Table of entropy at 298 K, maximum zone-centre phonon frequency without LO shift and basal-plane lattice thermal conductivity at 300 K for crystals of space group I-4m2

For 8 crystals of space group I-4m2, the entropy at 298 K, maximum zone-centre phonon frequency without LO shift and basal-plane lattice thermal conductivity at 300 K were calculated with PBEsol, using VASP. The results are given in the table below.

```
crystal    entropy at 298 K (J/(K·mol of atoms))  max. phonon at Γ, no LO shift (cm⁻¹)  basal-plane lattice thermal conductivity at 300 K (W/(m K))
Ga3AsP2                                    28.52                                362.50                                                           41
ZnCd2S3                                    34.08                                304.08                                                           11
GaB2SbAs2                                  23.58                                619.44                                                           67
In2BP3                                     26.40                                603.43                                                           13
In3AsP2                                    34.59                                314.56                                                           35
Al2InSbP2                                  29.07                                394.67                                                           28
Ga3SbAs2                                   35.19                                247.99                                                           22
GaIn2Sb3                                   42.74                                199.97                                                           10
```

Among these crystals, the maximum zone-centre phonon frequency without LO shift of GaB2SbAs2 is the highest, at 619.44 cm⁻¹. That of GaIn2Sb3 is the lowest, at 199.97 cm⁻¹. As a general tendency, the maximum zone-centre phonon frequency without LO shift is lower where the entropy at 298 K is higher. The tendency does not hold for every pair. For In3AsP2, the entropy at 298 K is higher than for ZnCd2S3 (34.59 J/(K·mol of atoms) and 34.08 J/(K·mol of atoms)), but the maximum zone-centre phonon frequency without LO shift is higher (314.56 cm⁻¹ and 304.08 cm⁻¹).